### Films that contain titanium, density of states near the Fermi level and work function from calculation

Calculations with RPBE in SIESTA give the density of states near the Fermi level and work function of the 10 films that contain titanium shown in the table. Structural relaxation preceded the calculations and was done with PBE.

| crystal | crystal structure | film | DOS within 0.2 eV of the Fermi level (states/eV per atom) | work function (eV) |
|---|---|---|---|---|
| TiCo2Hg(110) | Heusler | 8.6 Å | 0.99 | 3.574 |
| TiMoC(11-20) | P3m1 | 6.0 Å | 0.86 | 2.886 |
| Ti2MnCo(110) | P4/mmm | 8.4 Å | 0.78 | 3.725 |
| Ti4CS(100) | I-4m2 | 8.9 Å | 0.76 | 2.932 |
| HfTiSi2(010) | – | 10 Å, Hf at the surface | 0.69 | 3.547 |
| HfTi2TaSi4(010) | – | 10 Å, Ta at the surface | 0.65 | 3.941 |
| TiNb3N4(11-20) | P-6m2 | 5.9 Å | 0.61 | 3.432 |
| HfTiSi4(110) | F222 | 8.5 Å | 0.60 | 3.673 |
| TiNiSi4(11-20) | R-3m | 3.7 Å | 0.50 | 3.986 |
| TiN(001) | rock salt | 6.4 Å | 0.40 | 2.587 |

The work function of these crystals shows no clear dependence on their density of states near the Fermi level. Of the crystals listed, TiCo2Hg(110) has the highest density of states near the Fermi level (0.99 states/eV per atom) and TiN(001) the lowest density of states near the Fermi level (0.40 states/eV per atom).